A table of density of states near the Fermi level and work function for films that contain tantalum

Using VASP with revPBE, the density of states near the Fermi level and work function of 6 films that contain tantalum were calculated, and they are listed in the following table. Before these calculations, the structures were relaxed with a different method, LDA.

```
crystal	crystal structure	film	DOS within 0.2 eV of the Fermi level (states/eV per atom)	work function (eV)
Ta3Ru2N5(10-10)	–	7 Å, Ru at the surface	0.42	4.401
TaN(10-10)	P-62m	7.4 Å	0.37	4.199
Ta3Nb2N5(10-10)	–	7 Å, Nb at the surface	0.41	3.872
Ta2Si(101)	I4/mcm	9.7 Å	0.80	3.862
Ta3V2N5(10-10)	–	7 Å, V at the surface	0.56	3.729
TaW3Si3Ge2(100)	–	12 Å, Ta at the surface	0.38	3.442
```

The largest work function belongs to Ta3Ru2N5(10-10), at 4.401 eV, while TaW3Si3Ge2(100) has the smallest, at 3.442 eV. No clear connection between the density of states near the Fermi level and the work function can be seen in this table.